The energy above the bulk, mean nearest-neighbour distance, layer spacing and band gap in this table come from PBE+D3(BJ) calculations in VASP and cover 12 sheets that contain cadmium.

| crystal | form | energy above the bulk (J/m²) | mean nearest-neighbour distance (Å) | layer spacing (Å) | band gap (eV) |
|---|---|---|---|---|---|
| CdHgPCl | 3 layers | 0.26 | 2.5487 | 7.0470 | 0.000 |
| ZnCdCl4 | 2 layers | 0.21 | 2.5130 | 5.8816 | 3.903 |
| Cd2SbPS6 | 2 layers | 0.33 | 2.3014 | 6.5818 | 1.286 |
| CdSiS3 | 2 layers | 0.41 | 2.4182 | 9.2203 | 0.000 |
| HfCdCl6 | 3 layers | 0.18 | 2.4844 | 5.9134 | 3.673 |
| CdBr2 | 3 layers | 0.21 | 2.7995 | 6.3415 | 2.949 |
| CdCl2 | 3 layers | 0.20 | 2.6559 | 5.8792 | 3.648 |
| ZnCdBr4 | 2 layers | 0.22 | 2.6695 | 6.3034 | 3.111 |
| CdSn3O4 | 2 layers | 0.66 | 2.1971 | 4.6286 | 0.558 |
| Cd2AsBr | 3 layers | 0.30 | 2.6454 | 7.1383 | 0.000 |
| CdGeBr6 | 2 layers | 0.21 | 2.5514 | 6.1342 | 1.401 |
| CdI2 | 2 layers | 0.23 | 3.0029 | 6.8550 | 2.341 |

Mean band gap: 2.806 eV for the 4 crystals that contain chlorine, 1.456 eV for all others. Where the band gap is larger, the energy above the bulk is usually lower. One exception is ZnCdCl4: its band gap is larger than that of CdCl2 (3.903 eV against 3.648 eV), yet its energy above the bulk is higher (0.21 J/m² against 0.20 J/m²). A further case is Cd2SbPS6 compared with CdHgPCl. Its band gap is larger (1.286 eV versus 0.000 eV), and still the energy above the bulk comes out higher for Cd2SbPS6, at 0.33 J/m² against 0.26 J/m² for CdHgPCl.